## Crystals that contain niobium: effective hole mass and band gap

We calculated the effective hole mass and band gap of 10 crystals that contain niobium with r2SCAN, using VASP. The results are given in the table. All structures were first relaxed with PBEsol. The mean atomic mass needs no calculation. It follows from the formula.

| crystal | hole mass (mₑ) | mean atomic mass (u) | band gap (eV) |
|---|---|---|---|
| NbAlO4 (P2_1/c) | 1.61 | 30.6 | 2.0 |
| Li4LaNbN4 (P2/m) | 0.53 | 31.6 | 1.2 |
| Li2TaNbO6 (R-3) | 1.69 | 38.4 | 3.3 |
| YNbO4 (P2_1/c) | 3.64 | 41.0 | 2.6 |
| Y3NbO7 (Cmcm) | 1.84 | 42.9 | 3.3 |
| Sr2NbGaN4 (P4mm) | 0.73 | 49.2 | 0.7 |
| LaNbO4 (Cmmm) | 1.31 | 49.3 | 2.4 |
| LuNbO4 (C2/c) | 1.81 | 55.3 | 4.0 |
| NbBiO4 (Cmmm) | 0.36 | 61.0 | 1.6 |
| NbAlPb2O6 (Pmm2) | 0.50 | 63.0 | 1.8 |

The effective hole mass ranges from 0.36 mₑ for NbBiO4 to 3.64 mₑ for YNbO4. Where the effective hole mass is larger, the band gap is usually larger too. YNbO4 and LuNbO4 go against this tendency. The effective hole mass of YNbO4 is larger (3.64 mₑ against 1.81 mₑ), yet its band gap is smaller (2.6 eV against 4.0 eV).